Using SevenNet 0.13.0 with SevenNet-0+D3(BJ), the density, maximum zone-centre phonon frequency without LO shift and volume per atom were calculated for 10 crystals that contain selenium, and the results are collected in the table below.

| crystal | structure | density (g/cm³) | max. phonon at Γ, no LO shift (cm⁻¹) | volume per atom (Å³) |
|---|---|---|---|---|
| BiSbTe2Se | P2_1/m | 7.153 | 169.4 | 30.873 |
| Bi3SbSe6 | R3m | 7.299 | 176.3 | 27.813 |
| Na2CeYSe4 | C2/m | 4.798 | 183.9 | 25.560 |
| Sb2Se3 | Pnma | 6.122 | 192.9 | 26.065 |
| WTeSe | P-3m1 | 9.628 | 239.7 | 22.445 |
| Ga2TeSe | R3m | 5.299 | 270.7 | 27.108 |
| P2Se3 | P2_1/c | 4.109 | 343.8 | 24.158 |
| Mo2TeSeS2 | Pm | 6.397 | 399.8 | 20.013 |
| Al4TeSeS2 | R3m | 3.283 | 456.1 | 23.939 |
| Al2SeS | P-6m2 | 3.005 | 512.3 | 22.791 |

Looking at the maximum zone-centre phonon frequency without LO shift, the two ends of the range are Al2SeS with 512.3 cm⁻¹ and BiSbTe2Se with 169.4 cm⁻¹. When the crystals are compared, those with a higher maximum zone-centre phonon frequency without LO shift usually show a smaller volume per atom, though there may be exceptions. An exception is Ga2TeSe: its maximum zone-centre phonon frequency without LO shift is higher than that of Na2CeYSe4 (270.7 cm⁻¹ against 183.9 cm⁻¹), yet its volume per atom is larger (27.108 Å³ against 25.560 Å³).